Crystals that contain lutetium: computed density of states near the Fermi level and mean nearest-neighbour distance

This memo covers 10 crystals that contain lutetium. For each one the table gives density of states near the Fermi level and mean nearest-neighbour distance, as calculated with PBE in CP2K.

| crystal | DOS within 0.2 eV of the Fermi level (states/eV per atom) | mean nearest-neighbour distance (Å) |
|---|---|---|
| LuHf (WC type) | 1.21 | 3.24 |
| LuGa3 (Cu3Au type) | 0.38 | 2.99 |
| LuPd3 (Cu3Au type) | 0.56 | 2.89 |
| LuRh2 (cubic Laves) | 0.62 | 2.80 |
| Lu2AlAs3 (P-6m2) | 0.18 | 2.80 |
| Lu2InNi2 (P4/mbm) | 0.62 | 2.71 |
| LuVMo2 (P2/m) | 1.04 | 2.65 |
| Lu3InN (Pm-3m) | 0.39 | 2.54 |
| LuNi5 (P6/mmm) | 0.96 | 2.49 |
| Lu2CoRuC2 (Pmmm) | 0.55 | 2.05 |

LuHf comes out on top for density of states near the Fermi level with 1.21 states/eV per atom, while Lu2AlAs3 sits at the bottom with 0.18 states/eV per atom. Knowing the density of states near the Fermi level of a crystal here tells you little about its mean nearest-neighbour distance.